Crystals that contain aluminium, Debye temperature and volume per atom

Here are 8 crystals that contain aluminium. Their Debye temperature and volume per atom were calculated with PBE in GPAW 26.7.0.

| crystal | elastic Debye temperature (K) | volume per atom (Å³) |
|---|---|---|
| AlAsO3 (R3m) | 470.58 | 11.7 |
| ZrAlC2 (P4/mmm) | 655.56 | 11.7 |
| AlMo (Cmmm) | 458.95 | 15.3 |
| AlGaBAs3 (P3m1) | 393.04 | 20.5 |
| GaAlP2 (P-4m2) | 468.54 | 21.1 |
| LaAl2 (cubic Laves) | 366.48 | 22.6 |
| AlGa5As6 (Cm) | 330.88 | 23.9 |
| AlInAs2 (P3m1) | 288.73 | 26.3 |

The highest Debye temperature belongs to ZrAlC2 (655.56 K) and the lowest to AlInAs2 (288.73 K). The Debye temperature and the volume per atom tend to move in opposite directions: higher Debye temperature, smaller volume per atom. One exception is GaAlP2. Its Debye temperature is higher than that of AlMo (468.54 K vs 458.95 K), but its volume per atom is larger (21.1 Å³ vs 15.3 Å³). For the 4 entries that contain arsenic, the Debye temperature averages 370.81 K. The remaining ones average 487.38 K.